**Table of mean nearest-neighbour distance, minimum optical phonon frequency and minimum direct gap, crystals of two elements**

The table lists the mean nearest-neighbour distance, minimum optical phonon frequency and minimum direct gap of 8 crystals of two elements, calculated with vdW-DF-cx in SIESTA 5.4.2.

<table>
<tr><th>crystal</th><th>structure</th><th>mean nearest-neighbour distance (Å)</th><th>min. optical phonon at Γ (cm⁻¹)</th><th>minimum direct gap (eV)</th></tr>
<tr><td>BN</td><td>R3m</td><td>1.46</td><td>697</td><td>4.578</td></tr>
<tr><td>Li2O</td><td>Pn-3m</td><td>1.83</td><td>-67</td><td>2.996</td></tr>
<tr><td>WO3</td><td>ReO3 type</td><td>1.91</td><td>-256</td><td>1.559</td></tr>
<tr><td>LiF</td><td>wurtzite</td><td>1.91</td><td>158</td><td>7.362</td></tr>
<tr><td>GaP</td><td>wurtzite</td><td>2.38</td><td>71</td><td>1.286</td></tr>
<tr><td>As2Se3</td><td>C2/m</td><td>2.58</td><td>57</td><td>0.658</td></tr>
<tr><td>SiSn</td><td>wurtzite</td><td>2.62</td><td>44</td><td>0.181</td></tr>
<tr><td>InSe</td><td>C2/m</td><td>2.71</td><td>48</td><td>1.034</td></tr>
</table>

A larger mean nearest-neighbour distance mostly goes with a smaller minimum direct gap in this table. LiF runs against this: its mean nearest-neighbour distance is larger than that of Li2O (1.91 Å against 1.83 Å), yet its minimum direct gap is larger (7.362 eV against 2.996 eV).

Phonon frequencies in the table that are negative are imaginary frequencies. Where one appears, the structure is unstable as given.